# Computed volume per atom and formation energy of crystals of space group Pm

Below are 15 crystals of space group Pm with their volume per atom and formation energy. All values are calculated: PBE, run in SIESTA 5.4.2.

| crystal | volume per atom (Å³) | formation energy (eV/atom) |
|---|---|---|
| InSbTe2Se | 31.18 | −0.27 |
| HfGe5N8 | 13.68 | −0.27 |
| Ni4Pt3RuSi8 | 13.75 | −0.56 |
| TaW4Mo3 | 16.56 | 0.08 |
| NiPd2PtSi3Ge | 14.96 | −0.49 |
| Mg4CuBi2Sb3 | 30.37 | −0.02 |
| PdPt2RuGe4 | 16.63 | −0.36 |
| NiPdPt4Ge3 | 15.47 | −0.31 |
| PdIr2RuGe4 | 16.05 | −0.25 |
| Si2GeN4 | 11.44 | −0.77 |
| Ta4CoNi3Si4 | 13.56 | −0.69 |
| Rb2Cd8As5P | 27.80 | −0.25 |
| NiPdSi2 | 13.75 | −0.47 |
| Ti3TaSi3Ge | 15.44 | −0.64 |
| Ni4PdPt3Si8 | 13.88 | −0.54 |

The formation energy ranges from −0.77 eV/atom for Si2GeN4 to 0.08 eV/atom for TaW4Mo3. Crystals with a higher formation energy mostly have a larger volume per atom too. One exception: HfGe5N8 has a higher formation energy than Ti3TaSi3Ge, −0.27 eV/atom against −0.64 eV/atom, but its volume per atom is smaller, 13.68 Å³ against 15.44 Å³. I split the table: 7 crystals contain silicon, with a mean formation energy of −0.59 eV/atom. The rest have a mean of −0.21 eV/atom.